This table contains calculated values of maximum atomic spin moment, mean nearest-neighbour distance and work function for 9 films with (001) faces that contain cobalt. The calculations used PBEsol and were carried out in VASP.

| crystal | crystal structure | film | max. spin moment of an atom (μB) | mean nearest-neighbour distance (Å) | work function (eV) |
|---|---|---|---|---|---|
| FeCoNiO3(001) | – | 13 Å, Ni at the surface | 3.68 | 2.056 | 4.4 |
| Sr3Co2O5(001) | – | 13 Å, Co at the surface | 2.47 | 2.208 | 5.6 |
| Co2Ni2Cu(001) | Immm | 12.4 Å | 1.84 | 2.395 | 4.6 |
| Fe3Co2(001) | I4/mmm | 7.0 Å | 2.93 | 2.398 | 4.1 |
| Co2Ni3(001) | Immm | 18.4 Å | 1.86 | 2.401 | 4.5 |
| Fe4Co(001) | I4/mmm | 21.1 Å | 2.85 | 2.412 | 4.0 |
| Co5Ni(001) | P2/m | 18.0 Å | 1.73 | 2.416 | 5.2 |
| Co(001) | fcc | 5.2 Å | 1.84 | 2.423 | 4.9 |
| Fe2Co4Rh3(001) | – | 12 Å, Fe at the surface | 2.88 | 2.486 | 4.0 |

In general, where the maximum atomic spin moment is larger, the work function is smaller. Compare FeCoNiO3(001) (maximum atomic spin moment 3.68 μB, work function 4.4 eV) with Fe4Co(001) (maximum atomic spin moment 2.85 μB, work function 4.0 eV). Here the crystal with the larger maximum atomic spin moment has the larger work function. Splitting the table into the 4 crystals that contain iron and the remainder gives mean maximum atomic spin moments of 3.08 μB and 1.95 μB, respectively.